Below are the substitution energy and distance to the site's neighbours of 19 point defects in crystals that contain tantalum. Each value was computed with MACE-MPA-0 in MACE.

| crystal | crystal structure | defect | substitution energy (eV) | mean distance to neighbours (Å) |
|---|---|---|---|---|
| TaRu3 | Cu3Au type | V-doped, cell of 32 atoms | 0.343 | 2.70 |
| TiTaAl4 | Amm2 | Sn-doped, cell of 36 atoms | 1.002 | 2.89 |
| Ta3Nb2VC3 | P3m1 | Sc-doped, cell of 36 atoms | 0.232 | 2.25 |
| Ba2TaBiO6 | R-3 | Pb-doped, cell of 40 atoms | 0.434 | 2.45 |
| TaN | WC type | Nb-doped, −2.4% biaxial strain in the (0001) plane, cell of 36 atoms | −0.005 | 2.22 |
| Y4TaN5 | I4 | As-doped, cell of 40 atoms | 3.127 | 2.62 |
| TiTaMo6 | P4/mmm | Pb-doped, cell of 32 atoms | 2.975 | 2.82 |
| Y3TaO7 | Cmcm | Hf-doped, cell of 44 atoms | 1.425 | 2.36 |
| Li3TaO4 | C2/c | Se-doped, cell of 32 atoms | 5.343 | 2.45 |
| Ta4NbC5 | R-3m | Cl-doped, cell of 40 atoms | 2.894 | 2.48 |
| TaNbAl6 | C2/m | Zn-doped, cell of 24 atoms | 0.397 | 2.78 |
| TaMoSe4 | – | As-doped, sheet, cell of 36 atoms | 1.274 | 2.59 |
| TaSeS | – | As-doped, sheet, cell of 36 atoms | 1.722 | 2.65 |
| TaNb3Al12 | Pmmm | V-doped, cell of 32 atoms | 0.754 | 2.76 |
| K2TaNbO6 | Fm-3m | Ca-doped, cell of 30 atoms | −2.122 | 2.80 |
| Sr2TaGaO6 | I4/m | Cl-doped, cell of 40 atoms | 3.535 | 2.37 |
| TaB2 | P6/mmm | W-doped, cell of 24 atoms | 1.781 | 2.43 |
| TaSiC2 | R3m | B-doped, cell of 28 atoms | 1.968 | 1.76 |
| TaSn3Se8 | – | Sb-doped, sheet, cell of 24 atoms | 0.395 | 2.83 |

Here the substitution energy and the distance to the site's neighbours do not vary together in any recognizable way. Averaged over the 3 crystals that contain carbon, the distance to the site's neighbours is 2.16 Å, compared with 2.61 Å for the rest. The defects carry no charge, and the atoms added or removed are exchanged with the pure elements.